## A worked example: mean nearest-neighbour distance, density of states near the Fermi level and work function in films with (101) faces that contain oxygen

Here we look at 13 films with (101) faces that contain oxygen. For each one, the mean nearest-neighbour distance, density of states near the Fermi level and work function were computed with PBEsol, using VASP, and the results are collected in the table.

```
crystal       crystal structure                    film  mean nearest-neighbour distance (Å)  DOS within 0.2 eV of the Fermi level (states/eV per atom)  work function (eV)
La2BiO2(101)             I4/mmm                   7.7 Å                                 2.46                                                      0.336                 2.2
Gd2BiO2(101)             I4/mmm                   7.4 Å                                 2.40                                                      0.282                 2.7
Sm2SbO2(101)             I4/mmm                   3.7 Å                                 2.38                                                      3.377                 3.8
Sm2TeO2(101)             I4/mmm                   3.8 Å                                 2.35                                                      3.189                 3.7
Ag3SeO2(101)                  –  8 Å, Se at the surface                                 2.13                                                      0.373                 5.2
TlNi2SO(101)                  –   7 Å, O at the surface                                 2.12                                                      0.936                 4.7
HfWO4(101)               P4/mmm                  11.4 Å                                 2.07                                                      0.586                 3.9
AgO(101)               P4_2/mmc                  11.1 Å                                 2.07                                                      0.497                 5.5
Ag3NO2(101)                   –   8 Å, N at the surface                                 2.04                                                      0.421                 5.5
Cu3SeO2(101)                  –  8 Å, Se at the surface                                 1.97                                                      0.450                 5.0
Cu3SO2(101)                   –   8 Å, S at the surface                                 1.94                                                      0.432                 5.3
FeO(101)               P4_2/mmc                   4.8 Å                                 1.86                                                      0.647                 5.2
CuO(101)               P4_2/mmc                   5.0 Å                                 1.84                                                      0.657                 5.6
```

In this table, work function and mean nearest-neighbour distance tend to pull against each other, with a larger work function in most cases pairing with a smaller mean nearest-neighbour distance. Not every pair follows this rule. AgO(101) has a larger work function than FeO(101) (5.5 eV against 5.2 eV), yet its mean nearest-neighbour distance is larger: 2.07 Å against 1.86 Å. Splitting the table helps here. Crystals that contain silver, 3 in all, average 5.4 eV in work function, and the rest average 4.2 eV.